Table: maximum atomic spin moments of crystals of space group I4/mmm

The table lists the maximum atomic spin moments of 20 crystals of space group I4/mmm, calculated with r2SCAN in VASP 6.6.1. The crystal structures were relaxed with PBE+U before these calculations. Mean atomic masses are taken from the chemical formulas, not from the calculations.

```
crystal       max. spin moment of an atom (μB)  mean atomic mass (u)
NiPb2AsO6                                 1.77                  64.4
Ba2MnIrO6                                 4.32                  61.8
Ba2CrReO6                                 2.69                  60.9
Ba2HfCrO6                                 2.04                  60.1
Cs2NiF4                                   1.74                  57.2
SrTa2Ni2O7                                1.02                  56.6
Lu4Mn3O12                                 2.81                  55.6
La4Ni3O10                                 1.33                  52.5
Ba3V2O7                                   0.94                  52.2
La2Mn3Ag2O10                              3.05                  48.1
Cs2KCoF6                                  3.24                  47.8
BaV2Ag2O7                                 0.00                  47.2
Sr2FeRuO6                                 4.06                  42.8
Sr5Cr3O10                                 3.42                  41.9
RbK2CoF6                                  3.24                  33.7
Ca3Fe2O6                                  3.85                  29.8
Ca3Cr2O6                                  2.79                  29.1
K2NaCoF6                                  3.24                  27.4
Na2CaV2O7                                 0.00                  25.0
Li4Ni3O3F4                                1.61                  23.4
```

Lu4Mn3O12 and Ca3Cr2O6 have nearly the same maximum atomic spin moment (2.81 μB and 2.79 μB) but clearly different mean atomic mass (55.6 u and 29.1 u). The data give no clear connection between maximum atomic spin moment and mean atomic mass.